**Calculated electron affinity, minimum direct gap and ionisation energy of films with (001) faces that contain tellurium**

For 11 films with (001) faces that contain tellurium, the electron affinity, minimum direct gap and ionisation energy were calculated with HSE06@PBE using GPAW 26.7.0 and are given below. The structures used here were obtained from an earlier relaxation with r2SCAN.

| crystal | crystal structure | film | electron affinity (eV) | minimum direct gap (eV) | ionisation energy (eV) |
|---|---|---|---|---|---|
| AuTeI(001) | P2_1/c | 14.3 Å | 4.762 | 1.653 | 6.4 |
| Pb3TeSe2(001) | Immm | 19.8 Å | 4.015 | 0.641 | 4.7 |
| Pb4TeSe2S(001) | C2/m | 14.2 Å | 3.993 | 1.714 | 5.6 |
| SrSnTe2(001) | – | 13 Å, Sn at the surface | 3.910 | 1.083 | 5.0 |
| Pb2TeSe(001) | C2/m | 7.3 Å | 3.742 | 0.758 | 4.4 |
| PbTe(001) | rock salt | 9.7 Å | 3.570 | 1.229 | 4.8 |
| SrCaTe2(001) | – | 13 Å, Ca at the surface | 2.628 | 2.716 | 5.3 |
| SrTe(001) | – | 13 Å, Sr at the surface | 2.320 | 2.680 | 5.0 |
| BaSrTe2(001) | – | 13 Å, Ba at the surface | 2.152 | 2.339 | 4.5 |
| BaTeO3(001) | P2_1/m | 6.8 Å | 1.195 | 5.138 | 6.2 |
| KNaTe(001) | Pnma | 4.6 Å | 1.184 | 2.485 | 3.7 |

In most cases, the electron affinity is smaller where the minimum direct gap is larger. AuTeI(001) departs from this trend: its minimum direct gap of 1.653 eV exceeds the 0.758 eV of Pb2TeSe(001), yet its electron affinity of 4.762 eV is larger than the 3.742 eV of Pb2TeSe(001). With 4.762 eV, AuTeI(001) shows the largest electron affinity. KNaTe(001) shows the smallest, with 1.184 eV.